# Computed mean nearest-neighbour distance, band gap and static permittivity, crystals that contain oxygen

Included here are 10 crystals that contain oxygen, each with its mean nearest-neighbour distance, band gap and static permittivity. The calculations were carried out in VASP at the PBE level.

```
crystal            mean nearest-neighbour distance (Å)  band gap (eV)  static relative permittivity
Na2SO4 (Fddd)                                     1.74           4.95                             6
NaO (P-62m)                                       1.96           1.77                             6
Li3VO4 (Pmn2_1)                                   1.82           3.92                             7
RbKHgO2 (I4mm)                                    2.30           2.04                             8
Mg2ZnO3 (P-6m2)                                   2.03           1.84                            10
InHO2 (Pmn2_1)                                    1.45           1.74                            12
SiO2 (Pbcn)                                       1.78           5.25                            12
LaAgO2 (P6_3/mmc)                                 2.15           2.88                            12
CaTiO3 (P4mm)                                     1.96           2.30                            21
ZrTiO4 (Pnc2)                                     1.92           3.11                            41
```

Across these entries, band gap does not follow static permittivity in any obvious way.